Minimum optical phonon frequency and mean nearest-neighbour distance calculated for crystals that contain antimony

For 12 crystals that contain antimony, the minimum optical phonon frequency and mean nearest-neighbour distance were obtained from PBE+D3(BJ) calculations carried out in the unnamed plane-wave code, and the results are compiled below.

```
crystal            min. optical phonon at Γ (cm⁻¹)  mean nearest-neighbour distance (Å)
VSbC2 (R3m)                                   93.3                                1.997
Ga2SbBr (Cm)                                  25.9                                2.613
Sb2S3 (R-3m)                                  55.8                                2.706
Bi3SbS6 (R-3m)                                45.6                                2.734
GaSbTe2S (R3m)                                30.6                                2.767
In3SbTe3Se3 (Pm)                              40.3                                2.801
BiSbSe3 (C2/m)                                43.4                                2.844
BiSbTe2S (R3m)                                47.2                                2.963
Bi3SbTe3Se3 (R3m)                             21.0                                2.983
Sb2Te2Se (R-3m)                               49.1                                2.986
BiSb3Te4Se2 (Cm)                              41.7                                2.988
Sb2Te3 (R-3m)                                 51.9                                3.034
```

A clear connection between minimum optical phonon frequency and mean nearest-neighbour distance cannot be established from these data. The mean nearest-neighbour distances range from 1.997 Å for VSbC2 to 3.034 Å for Sb2Te3.

The synthesisability of these crystals is not addressed by calculations of this type, and a number of them are purely hypothetical.